Point defects in crystals that contain tin: computed change in volume per atom and distance to the site's neighbours

We calculated the change in volume per atom and distance to the site's neighbours of 11 point defects in crystals that contain tin. The method was PBE, and the program was GPAW. The results are in the table.

| crystal | crystal structure | defect | change in volume (%) | mean distance to neighbours (Å) |
|---|---|---|---|---|
| SiGeSnN4 | Pm | Al-doped, cell of 28 atoms | −1.5 | 1.845 |
| Si2Ge3Sn | P3m1 | B-doped, cell of 36 atoms | −2.8 | 2.181 |
| SnGeSiC | R3m | P-doped, cell of 28 atoms | 3.9 | 2.265 |
| SnO2 | rutile | 12.5% F | 6.0 | 2.287 |
| Si14GeSn | P-42m | Ga-doped, cell of 32 atoms | 0.6 | 2.451 |
| Ge2Sn | P3m1 | Al-doped, cell of 24 atoms | 0.2 | 2.649 |
| TiSnPb2O6 | P4mm | Ba-doped, cell of 40 atoms | 0.7 | 2.799 |
| LiSnTeSe | R3m | 25% Br | 3.8 | 2.953 |
| Au5Sn | R32 | Ge-doped, cell of 24 atoms | −1.0 | 2.958 |
| Sn4Bi2Se7 | C2/m | 12.5% Sb | 0.8 | 2.992 |
| ScSnSe2I | I-4m2 | In-doped, cell of 25 atoms | −0.9 | 3.073 |

We looked for a link between change in volume per atom and distance to the site's neighbours. The table showed none that was clear. The largest change in volume per atom belonged to SnO2 with 12.5% F. It came to 6.0 %. The smallest belonged to B-doped Si2Ge3Sn, at −2.8 %.